For 14 crystals of space group P4/nmm, the Drude plasma energy and basal-plane product of resistivity and mean free path were determined by calculation. The method was PBEsol and the code was VASP. The mean atomic mass listed in the table is obtained from the composition alone and not from the calculations.

```
crystal	Drude plasma energy (eV)	basal-plane product of resistivity and mean free path (×10⁻¹⁶ Ω m²)	mean atomic mass (u)
TiTaN	3.858	12.0	80.94
HfTaN	5.345	9.0	124.48
NiPdPb	4.371	13.7	124.10
TaRuN	5.339	6.6	98.68
VCr	7.204	5.6	51.47
InBi	4.041	25.3	161.90
ZrIn	4.712	8.1	103.02
NbV	7.313	4.3	71.92
NaZnSb	1.755	63.0	70.04
NbGeSb	2.240	39.2	95.77
ZrTaN	5.263	9.5	95.39
NbRuN	4.505	8.3	69.33
YTiGe	2.506	15.1	69.80
TaPd	4.934	9.7	143.69
```

In broad terms, the Drude plasma energy tends to be lower where the basal-plane product of resistivity and mean free path is larger. One exception is HfTaN relative to ZrIn. The basal-plane product of resistivity and mean free path is 9.0 ×10⁻¹⁶ Ω m² for HfTaN and 8.1 ×10⁻¹⁶ Ω m² for ZrIn, but the Drude plasma energy of HfTaN, 5.345 eV, is higher than the 4.712 eV of ZrIn. A monotonic increase in the Drude plasma energy is found for TiTaN 3.858 eV, ZrTaN 5.263 eV, HfTaN 5.345 eV, whose members differ by one element from the same group.